Minimum optical phonon frequency and formation energy of crystals that contain titanium from calculation

The table lists 8 crystals that contain titanium with their minimum optical phonon frequency and formation energy, calculated with PBE in VASP 6.6.1.

```
crystal            min. optical phonon at Γ (cm⁻¹)  formation energy (eV/atom)
ZrHfTiO6 (P3m1)                               -183                       -3.20
CaTiAl2O6 (R32)                               -314                       -2.87
K2TiCl6 (Fm-3m)                                -33                       -1.82
TiNb2N3 (I4/mmm)                               118                       -1.25
Ti3AlC (Pm-3m)                                 220                       -0.63
Ti2NbPt (Heusler)                              159                       -0.53
TiTaSi2 (Immm)                                  47                       -0.40
TiMn2Mo (Heusler)                              224                       -0.22
```

A higher formation energy tends to go with a higher minimum optical phonon frequency in this table. For TiTaSi2 and Ti3AlC, the formation energy is -0.40 eV/atom and -0.63 eV/atom, and the minimum optical phonon frequency is 47 cm⁻¹ and 220 cm⁻¹. Here the crystal with the higher formation energy has the lower minimum optical phonon frequency, against the tendency. Read the negative entries in the frequency table as imaginary frequencies. They mean the structure is not stable in the form shown.